### Crystals of space group Cm that contain germanium: transverse speed of sound, formation energy and Poisson's ratio

The transverse speed of sound, formation energy and Poisson's ratio shown for the following 12 crystals of space group Cm that contain germanium were obtained by calculation, with PBE as the method and the unnamed code as the code.

```
crystal,transverse speed of sound (km/s),formation energy (eV/atom),Poisson's ratio
SiGe3,3.377,0.0140,0.20
Si6Ge2SnC3,4.336,0.3679,0.21
Si6GeSn2C3,4.136,0.3584,0.22
SiGe2Sn,2.891,0.0665,0.22
Si2Ge4SnPb,2.530,0.1283,0.23
Na4SiGeO6,3.275,-2.0545,0.27
Ge3PbTeSe3,1.524,-0.2245,0.30
Y2SiGeO7,3.507,-2.9016,0.32
Ag4GeCS6,1.341,-0.0211,0.33
Y2GeSnO7,2.848,-2.5117,0.33
HfGe2SnO8,3.102,-1.9929,0.33
GePb4Te2Se3,1.194,-0.4118,0.35
```

Crystals with a higher Poisson's ratio tend to have a lower formation energy. Compare Ag4GeCS6 with Na4SiGeO6: the Poisson's ratio is 0.33 for Ag4GeCS6 and 0.27 for Na4SiGeO6, so Ag4GeCS6 has the higher Poisson's ratio. Its formation energy, however, is higher, −0.0211 eV/atom against −2.0545 eV/atom. GePb4Te2Se3 and Y2SiGeO7 likewise depart from the pattern. The Poisson's ratio is higher for GePb4Te2Se3 (0.35) than for Y2SiGeO7 (0.32), whereas the formation energy is higher for GePb4Te2Se3 (−0.4118 eV/atom) than for Y2SiGeO7 (−2.9016 eV/atom). On average, the formation energy is −2.3652 eV/atom for the 4 crystals that contain oxygen, and 0.0347 eV/atom for the rest. Among these crystals, Si6Ge2SnC3 has the highest formation energy (0.3679 eV/atom) and Y2SiGeO7 the lowest (−2.9016 eV/atom).